### Calculated band gaps of crystals of space group P-4m2

The table below lists the band gaps of 16 crystals of space group P-4m2, which we calculate with TPSS in VASP. We relax the crystal structures with PBE before these calculations. The formula gives the mean atomic mass, so no calculation enters it.

| crystal | mean atomic mass (u) | band gap (eV) |
|---|---|---|
| HfGeO4 | 52.52 | 1.051 |
| HfPbO4 | 74.95 | 0.366 |
| MgMnTe2 | 83.61 | 1.959 |
| ZrHf3S8 | 73.60 | 0.820 |
| ZrHf3O8 | 62.89 | 4.454 |
| AlInAs2 | 72.91 | 0.666 |
| GeSnC14 | 22.47 | 1.703 |
| Al3Sb2As | 66.56 | 0.884 |
| ZrHf3Se8 | 104.87 | 0.279 |
| HfMoSe4 | 98.39 | 0.000 |
| ZrTiO4 | 33.85 | 2.508 |
| Ga2SbAs | 84.03 | 0.000 |
| BiSbO4 | 65.79 | 0.000 |
| Mg2SeS | 39.91 | 2.958 |
| Zn2SeS | 60.45 | 1.667 |
| GeSnPb14 | 193.26 | 0.000 |

Most crystals that have a higher mean atomic mass show a smaller band gap. Compare MgMnTe2 with BiSbO4: MgMnTe2 has the higher mean atomic mass, 83.61 u against 65.79 u, while its band gap of 1.959 eV is larger than the 0.000 eV of BiSbO4.